## Work function, surface energy and mean nearest-neighbour distance across films that contain silicon

The table below lists the work function, surface energy and mean nearest-neighbour distance of 8 films that contain silicon, all calculated with PBE in Quantum ESPRESSO 7.5.

\begin{tabular}{lrrrrr}
\hline
crystal & crystal structure & film & work function (eV) & surface energy (J/m²) & mean nearest-neighbour distance (Å) \\
\hline
NiSi(100) & Pnma & 10.4 Å & 4.838 & 2.09 & 2.285 \\
CoNiSiGe(010) & Pmn2\_1 & 15.9 Å & 4.681 & 2.06 & 2.315 \\
NiMoSi(110) & half-Heusler & 4.0 Å & 4.587 & 1.71 & 2.350 \\
Ni3Si2Ge(001) & Pmmn & 4.8 Å & 4.374 & 1.29 & 2.319 \\
Ta2NbSi3Ge3(001) & C2 & 13.4 Å & 4.311 & 2.03 & 2.601 \\
TiTaSi3Ge(100) & C2 & 6.4 Å & 4.248 & 1.87 & 2.564 \\
TiSi(100) & Cmmm & 3.7 Å & 3.719 & 1.60 & 2.683 \\
LaNiSi(110) & I4\_1md & 5.9 Å & 3.299 & 1.14 & 2.490 \\
\hline
\end{tabular}

There is a general tendency for the surface energy to be higher when the work function is larger, but it is a tendency, not a strict rule. Compare NiMoSi(110) with Ta2NbSi3Ge3(001). Although NiMoSi(110) has the larger work function, 4.587 eV against 4.311 eV, its surface energy of 1.71 J/m² is lower than that of Ta2NbSi3Ge3(001), 2.03 J/m².

Another exception: Ni3Si2Ge(001) has a larger work function than TiTaSi3Ge(100) (4.374 eV against 4.248 eV), but its surface energy is lower, 1.29 J/m² compared with 1.87 J/m². In this set, NiSi(100) has the highest surface energy, 2.09 J/m², and LaNiSi(110) the lowest, 1.14 J/m².